### Films with (111) faces: surface energy and mean nearest-neighbour distance

The following table collects the calculated surface energy and mean nearest-neighbour distance of 10 films with (111) faces. The calculations were carried out in MACE 0.3.16 at the MACE-MPA-0 level.

```
crystal	crystal structure	film	surface energy (J/m²)	mean nearest-neighbour distance (Å)
Ru(111)	fcc	6.5 Å	2.42	2.66
Co(111)	fcc	14.2 Å	2.26	2.45
Fe3Ge(111)	Cu3Au type	10.5 Å	1.62	2.53
Ag(111)	fcc	7.2 Å	0.70	2.94
ScIn3(111)	Cu3Au type	5.1 Å	0.64	3.12
RuGe2(111)	fluorite	16.9 Å	0.58	2.53
CeO2(111)	fluorite	6.2 Å	0.56	2.32
PtSn2(111)	fluorite	3.7 Å	0.52	2.83
In(111)	bcc	6.6 Å	0.35	3.19
K2PtCl6(111)	Fm-3m	11.5 Å	0.06	2.59
```

The surface energy ranges from 0.06 J/m² for K2PtCl6(111) to 2.42 J/m² for Ru(111). A relation between the surface energy and the mean nearest-neighbour distance is not apparent from these data.